### Computed mean nearest-neighbour distance and Fermi velocity for crystals of three elements

This section records the mean nearest-neighbour distance and Fermi velocity calculated for 10 crystals of three elements. All values came from AM05 calculations carried out in VASP.

```
crystal  structure  mean nearest-neighbour distance (Å)  mean Fermi velocity (×10⁵ m/s)
CoNi2Ru      F-43m                                2.449                            1.51
MnCoPd2       Pmmm                                2.631                            2.95
CoNiB2      P4/mmm                                2.130                            3.37
MgCuSe2       P3m1                                2.425                            3.38
Ti2SiGe       C2/m                                2.618                            3.76
CdHgS2        R-3m                                2.716                            4.08
Ti2CN         R-3m                                2.123                            6.08
TaMoN2       P-3m1                                2.181                            6.22
HfWC2         R-3m                                2.206                            6.25
ZnNiCu2     P4/mmm                                2.503                            6.35
```

Across these crystals, the mean nearest-neighbour distance varied without any evident pattern with respect to the Fermi velocity. The mean nearest-neighbour distance ranged from 2.123 Å for Ti2CN to 2.716 Å for CdHgS2.